## Mean nearest-neighbour distance, band gap and density of crystals that contain potassium

Calculations with PBE in the unnamed plane-wave code provide the mean nearest-neighbour distance, band gap and density of 8 crystals that contain potassium, which are given in the table below.

```json
[
  {"crystal": "K4ZnSeC", "structure": "R3m", "mean nearest-neighbour distance (Å)": 2.6999, "band gap (eV)": 0.00, "density (g/cm³)": 2.3},
  {"crystal": "K6BiSb", "structure": "P-6m2", "mean nearest-neighbour distance (Å)": 3.5990, "band gap (eV)": 0.18, "density (g/cm³)": 2.6},
  {"crystal": "KTaAl2O6", "structure": "P4mm", "mean nearest-neighbour distance (Å)": 1.9988, "band gap (eV)": 0.29, "density (g/cm³)": 5.2},
  {"crystal": "KLaSn2O6", "structure": "Fm-3m", "mean nearest-neighbour distance (Å)": 2.2175, "band gap (eV)": 1.12, "density (g/cm³)": 6.2},
  {"crystal": "K4Na2Al2As3P", "structure": "Cm", "mean nearest-neighbour distance (Å)": 2.8486, "band gap (eV)": 1.13, "density (g/cm³)": 2.6},
  {"crystal": "CsKPtC2", "structure": "P3m1", "mean nearest-neighbour distance (Å)": 2.2010, "band gap (eV)": 1.15, "density (g/cm³)": 4.7},
  {"crystal": "Cs3KPt2C4", "structure": "P3m1", "mean nearest-neighbour distance (Å)": 2.2281, "band gap (eV)": 1.18, "density (g/cm³)": 5.0},
  {"crystal": "KScSn2O6", "structure": "P4/mmm", "mean nearest-neighbour distance (Å)": 2.1741, "band gap (eV)": 1.27, "density (g/cm³)": 5.3}
]
```

The largest mean nearest-neighbour distance is found for K6BiSb and the smallest for KTaAl2O6. In general, a higher density goes together with a smaller mean nearest-neighbour distance. KLaSn2O6 and KTaAl2O6 form an exception: with density values of 6.2 g/cm³ and 5.2 g/cm³, the mean nearest-neighbour distance of KLaSn2O6 (2.2175 Å) is larger than that of KTaAl2O6 (1.9988 Å).

With PBE, calculated band gaps usually come out smaller than the measured values.